Point defects in crystals that contain silicon and their calculated maximum shift of a host atom and maximum gap near the Fermi level

For 9 point defects in crystals that contain silicon we calculated the maximum shift of a host atom and maximum gap near the Fermi level with LDA, using GPAW, and the results are collected in the table below.

<table>
<tr><th>crystal</th><th>crystal structure</th><th>defect</th><th>max. shift of a host atom (Å)</th><th>max. gap near the Fermi level (eV)</th></tr>
<tr><td>SiGe3Se4S4</td><td>P1</td><td>S vacancy (site 4 of 4), cell of 35 atoms</td><td>0.6</td><td>1.06</td></tr>
<tr><td>Si3Ge3N8</td><td>Pm</td><td>O interstitial, cell of 29 atoms</td><td>0.4</td><td>2.87</td></tr>
<tr><td>SiC</td><td>zinc blende</td><td>Si-on-C antisite, cell of 54 atoms</td><td>0.2</td><td>0.56</td></tr>
<tr><td>ZnSiN2</td><td>P3m1</td><td>N vacancy (next to 3 Si and 1 Zn), cell of 35 atoms</td><td>0.2</td><td>0.52</td></tr>
<tr><td>Si7Ge</td><td>R3m</td><td>Li interstitial, +1% biaxial strain in the (0001) plane, cell of 33 atoms</td><td>0.1</td><td>0.34</td></tr>
<tr><td>Si</td><td>diamond</td><td>Li interstitial, cell of 33 atoms</td><td>0.1</td><td>0.45</td></tr>
<tr><td>ZnSiP2</td><td>I-42d</td><td>Si-on-Zn antisite, cell of 32 atoms</td><td>0.1</td><td>0.79</td></tr>
<tr><td>SiGe9</td><td>R3m</td><td>Si-on-Ge antisite (site 5 of 9), cell of 30 atoms</td><td>0.0</td><td>0.23</td></tr>
<tr><td>Si4Ge5Sn</td><td>Cm</td><td>Si-on-Ge antisite (site 4 of 5), cell of 30 atoms</td><td>0.0</td><td>0.28</td></tr>
</table>

The O interstitial in Si3Ge3N8 stands out with the largest maximum gap near the Fermi level, 2.87 eV, whereas the smallest value, 0.23 eV, is found for the Si-on-Ge antisite in SiGe9. The maximum shift of a host atom and the maximum gap near the Fermi level broadly rise together: a larger maximum shift of a host atom usually comes with a larger maximum gap near the Fermi level. The N vacancy in ZnSiN2 and the Si-on-Zn antisite in ZnSiP2 run against this tendency. Although the maximum shift of a host atom of the N vacancy in ZnSiN2 is larger, 0.2 Å as against 0.1 Å, its maximum gap near the Fermi level (0.52 eV) is smaller than that of the Si-on-Zn antisite in ZnSiP2 (0.79 eV).